This table covers 16 crystals that contain hafnium. The maximum zone-centre phonon frequency without LO shift, elastic constant C13 and mean nearest-neighbour distance shown for each were calculated with SevenNet-0+D3(BJ), with SevenNet as the code.

| crystal | structure | max. phonon at Γ, no LO shift (cm⁻¹) | C13 (GPa) | mean nearest-neighbour distance (Å) |
|---|---|---|---|---|
| HfSi2SnO8 | I-4m2 | 985 | 143 | 1.7174 |
| HfSi6C7 | R3m | 871 | 126 | 1.8921 |
| ZrHfGe2O8 | I-4m2 | 863 | 129 | 1.8203 |
| SrCaHf2O6 | P4/mmm | 818 | 78 | 2.2147 |
| Y4HfSi3O14 | R-3m | 793 | 169 | 1.9183 |
| Y4Zr3HfO14 | R-3m | 784 | 120 | 2.1370 |
| NaHf2BiO6 | P4/mmm | 767 | 105 | 2.1980 |
| ZrHfGe2O8 | I-4 | 740 | 143 | 1.8475 |
| ZrHfTiGeO8 | I-4 | 739 | 133 | 1.8763 |
| Ba2HfPbO6 | P4/mmm | 685 | 66 | 2.2780 |
| Mg2HfGeO6 | R3 | 679 | 85 | 1.9690 |
| Zr3Hf2O10 | R-3m | 608 | 189 | 2.1939 |
| ZrHf2SnS8 | I-42m | 349 | 76 | 2.5156 |
| HfSn3SeS7 | P3m1 | 332 | 13 | 2.5821 |
| HfPtSnSe6 | P3m1 | 208 | 19 | 2.6391 |
| HfSe2 | CdI2 type | 204 | 14 | 2.6702 |

The highest elastic constant C13 in the table belongs to Zr3Hf2O10 (189 GPa), and the lowest to HfSn3SeS7 (13 GPa). Crystals with a larger mean nearest-neighbour distance tend to have a lower elastic constant C13, though not in every case.

One exception is Zr3Hf2O10 compared with ZrHfGe2O8 (I-4m2): Zr3Hf2O10 has the larger mean nearest-neighbour distance of the two (2.1939 Å against 1.8203 Å), yet its elastic constant C13 is higher (189 GPa against 129 GPa). The mean nearest-neighbour distance barely differs between SrCaHf2O6 (2.2147 Å) and Zr3Hf2O10 (2.1939 Å), yet the elastic constant C13 is 78 GPa for the first and 189 GPa for the second. The mean elastic constant C13 is 15 GPa for the group of 3 crystals that contain selenium, against 120 GPa outside that group.

These results do not tell us which of the crystals can be made. Some of them exist only on paper.